### Table of lattice parameter a and lattice parameter b for crystals of space group Pnnm

For 10 crystals of space group Pnnm, the lattice parameter a and lattice parameter b were calculated with r2SCAN+SOC using the unnamed code, and the results are collected in the following table.

| crystal | a (Å) | b (Å) |
|---|---|---|
| FeS2 | 4.4312 | 5.4009 |
| W2C | 4.6857 | 5.2707 |
| FeSe2 | 4.7850 | 5.7599 |
| NiSe2 | 4.8910 | 6.0091 |
| PdSe2 | 5.1058 | 6.1849 |
| Ti2CN | 5.1259 | 5.1660 |
| FeTe2 | 5.2532 | 6.2492 |
| Hf2CN | 5.4951 | 5.5100 |
| PtSe2 | 5.5275 | 5.9246 |
| Zr2CN | 5.5612 | 5.5961 |

Of all the entries, FeS2 shows the smallest lattice parameter a and Zr2CN the largest, with values of 4.4312 Å and 5.5612 Å respectively. In this table, the lattice parameter b and the lattice parameter a show no clear relation to each other. The lattice parameter a does not change in one direction along the series Ti2CN 5.1259 Å, Zr2CN 5.5612 Å, Hf2CN 5.4951 Å, even though only one element is replaced by the next one down its group.